Mean nearest-neighbour distance and surface energy for a set of films with (0001) faces

For 9 films with (0001) faces, the table gives the mean nearest-neighbour distance and surface energy as obtained from PET-OMAD-S calculations carried out with UPET.

| crystal | crystal structure | film | mean nearest-neighbour distance (Å) | surface energy (J/m²) |
|---|---|---|---|---|
| Lu2O3(0001) | P-3m1 | 17.2 Å | 2.2255 | 0.35 |
| Li3Ag(0001) | P6_3/mmc | 4.6 Å | 2.6453 | 0.60 |
| WSn2(0001) | P6_222 | 7.5 Å | 2.8139 | 0.93 |
| MgTiO3(0001) | R-3 | 9.2 Å | 1.8850 | 1.10 |
| Sc(0001) | hcp | 20.6 Å | 3.1200 | 1.16 |
| In3Ni2(0001) | P-3m1 | 21.5 Å | 2.6117 | 1.19 |
| Pd(0001) | hcp | 9.3 Å | 2.7194 | 1.46 |
| Fe(0001) | hcp | 3.8 Å | 2.2777 | 2.67 |
| Si3N4(0001) | P6_3/m | 5.8 Å | 1.6630 | 2.75 |

Of the crystals listed, Si3N4(0001) has the highest surface energy, 2.75 J/m², and Lu2O3(0001) the lowest, 0.35 J/m². Between the mean nearest-neighbour distance and the surface energy there is no clear relation in this table.